The Young's modulus and transverse speed of sound given below for 12 crystals of three elements come from calculations with r2SCAN in VASP.

| crystal | Young's modulus (GPa) | transverse speed of sound (km/s) |
|---|---|---|
| GaIn3N4 (Pm-3m) | 282.4 | 3.713 |
| Y2C3N6 (C2/m) | 122.6 | 3.636 |
| Ba3PbO (Pm-3m) | 66.1 | 2.061 |
| Nb6SiPb (Pm-3) | 168.2 | 2.630 |
| ZrHfO4 (I4_1/a) | 183.5 | 2.867 |
| ZrNF (half-Heusler) | 204.5 | 3.582 |
| Al3GaO6 (R3) | 372.0 | 5.638 |
| Al4Rh3Ru (Im-3m) | 322.1 | 3.965 |
| Sc3GaH12 (R-3m) | 38.3 | 3.284 |
| TaW2N3 (R32) | 516.8 | 3.576 |
| NbMoN2 (P-6m2) | 493.8 | 4.770 |
| NbAlFe2 (Heusler) | 357.4 | 4.356 |

At one end of the range sits TaW2N3, whose Young's modulus is 516.8 GPa, and at the other end sits Sc3GaH12, with 38.3 GPa. As a rule, though not in every case, the crystals with a higher transverse speed of sound are also those with a higher Young's modulus. Al4Rh3Ru and TaW2N3 run against this tendency. Although the transverse speed of sound of Al4Rh3Ru is higher, 3.965 km/s as against 3.576 km/s, its Young's modulus (322.1 GPa) is lower than that of TaW2N3 (516.8 GPa). A similar transverse speed of sound, 3.636 km/s for Y2C3N6 and 3.576 km/s for TaW2N3, does not mean a similar Young's modulus here: the values are 122.6 GPa and 516.8 GPa.